### Mean nearest-neighbour distance and surface energy of films that contain thallium

The table below lists the mean nearest-neighbour distance and surface energy of 14 films that contain thallium, all calculated with PET-OMat-S in UPET.

```
crystal	crystal structure	film	mean nearest-neighbour distance (Å)	surface energy (J/m²)
NaTl(001)	Fd-3m	5.8 Å	3.302	0.31
GaTlTeSe(100)	P4/mbm	4.2 Å	2.725	0.15
TlCuSe2(110)	I-42d	4.1 Å	2.427	0.24
YbTlSeS(11-20)	R3m	6.3 Å	2.696	0.62
TlSn2SbO6(010)	Amm2	5.8 Å	2.037	0.28
AlInTl2Se4(100)	I-42m	4.0 Å	2.701	0.15
InTl(11-20)	R-3m	8.7 Å	3.313	0.29
AlTlAsP(010)	Pm	14.6 Å	2.465	0.41
MgTiTlAg(110)	F-43m	7.2 Å	2.844	0.75
YTlGe(010)	Cmcm	10.3 Å	2.982	0.90
KTlI2(110)	P4/mmm	9.2 Å	3.648	0.10
TaTlS3(010)	Pnma	6.9 Å	2.414	0.11
TlBi(110)	zinc blende	4.8 Å	2.997	0.15
CsTlICl(110)	P4mm	7.0 Å	3.142	0.06
```

I could not find any clear connection between the mean nearest-neighbour distance and the surface energy in these crystals. A similar mean nearest-neighbour distance does not guarantee a similar surface energy. YTlGe(010) and TlBi(110) sit at 2.982 Å and 2.997 Å, yet their surface energy values are 0.90 J/m² and 0.15 J/m².